The entries in the table are the minimum direct gaps of 9 crystals that contain nitrogen, computed with r2SCAN+rVV10 in VASP 6.6.1. The crystal structures used here had been relaxed beforehand with PBE. Unlike the other columns, the mean atomic mass needs no calculation. It is fixed by the formula alone.

```
crystal	structure	minimum direct gap (eV)	mean atomic mass (u)
Li16Nb2N8O	R-3	3.970	15.74
YSc4N5	I4/m	1.016	33.88
AlGa2N3	P3m1	2.546	34.74
Sc3InN4	Pm-3m	1.111	38.21
YAlGa4N6	P3m1	2.120	39.90
InAlN2	Pmc2_1	1.647	42.45
Ga6AsN5	P31m	1.176	46.94
ScInN2	Cm	1.784	46.95
Lu3Sc2N5	R-3m	1.229	68.49
```

The minimum direct gap ranges from 1.016 eV for YSc4N5 to 3.970 eV for Li16Nb2N8O. No clear trend links the minimum direct gap to the mean atomic mass among the entries listed. The mean minimum direct gap is 1.285 eV for the 4 crystals that contain scandium and 2.292 eV for all other crystals in the table.